The following table gives the density, volume per atom and formation energy for 10 crystals of three elements. The values are results of PET-OMAD-S calculations run in UPET. No calculation is involved in the mean atomic mass, which is fixed by the chemical formula.

| crystal | density (g/cm³) | volume per atom (Å³) | formation energy (eV/atom) | mean atomic mass (u) |
|---|---|---|---|---|
| Hf5SiN8 (F-43m) | 10.046 | 12.2 | −1.59 | 74 |
| ZrTa6C7 (Immm) | 13.418 | 11.1 | −0.74 | 90 |
| Cd3Se2S (Imm2) | 5.414 | 27.0 | −0.59 | 88 |
| WMo2N3 (Cm) | 11.743 | 9.8 | −0.55 | 70 |
| ZrTaSi2 (Pmmn) | 8.197 | 16.6 | −0.48 | 82 |
| B4As3P (Cm) | 4.734 | 13.1 | −0.10 | 37 |
| GaIn2Sb3 (P3m1) | 5.649 | 32.6 | −0.07 | 111 |
| GaAg6Sb (Pmm2) | 9.935 | 17.5 | 0.00 | 105 |
| SiSnAs2 (I-42d) | 5.149 | 23.9 | 0.11 | 74 |
| Na6CS (Pmmm) | 1.432 | 26.4 | 0.16 | 23 |

In general, the formation energy is lower where the density is higher. A counterexample is provided by GaAg6Sb and Cd3Se2S. The former has the higher density, 9.935 g/cm³ as opposed to 5.414 g/cm³, but the higher formation energy, 0.00 eV/atom as opposed to −0.59 eV/atom.